Below you'll find elastic constant C11, mean nearest-neighbour distance, minimum optical phonon frequency and Poisson's ratio of 11 crystals of space group Im-3m, as calculated with PET-MAD-S 1.6 in UPET.

```
crystal   C11 (GPa)  mean nearest-neighbour distance (Å)  min. optical phonon at Γ (cm⁻¹)  Poisson's ratio
NbV3Rh12        369                                2.661                               97           0.2581
TiV3Rh12        359                                2.657                               99           0.2557
ZrV3Rh12        358                                2.647                               99           0.2597
Nb3W5           294                                2.789                              116           0.3081
Ti3W5           274                                2.748                              120           0.3673
Ga3Ir4Si        205                                2.607                              -40           0.4452
Ta7Nb           158                                2.868                               82           0.3884
Cs3RbF4          82                                3.106                              -37           0.3489
Cs3RbCl4         39                                3.551                              -28           0.2077
Cs3RbBr4         31                                3.712                               33           0.2154
Cs3RbI4          26                                3.951                               23           0.2298
```

Of all entries, NbV3Rh12 shows the highest elastic constant C11, 369 GPa, and Cs3RbI4 the lowest, 26 GPa. In general, a larger mean nearest-neighbour distance goes with a lower elastic constant C11 in this table. Against the tendency, NbV3Rh12 and Ga3Ir4Si stand the other way round in elastic constant C11: NbV3Rh12 has the larger mean nearest-neighbour distance (2.661 Å vs. 2.607 Å), but an elastic constant C11 of 369 GPa, which is higher than 205 GPa. If you see a negative value among the phonon frequencies, it stands for an imaginary frequency. So the structure in this form is not stable.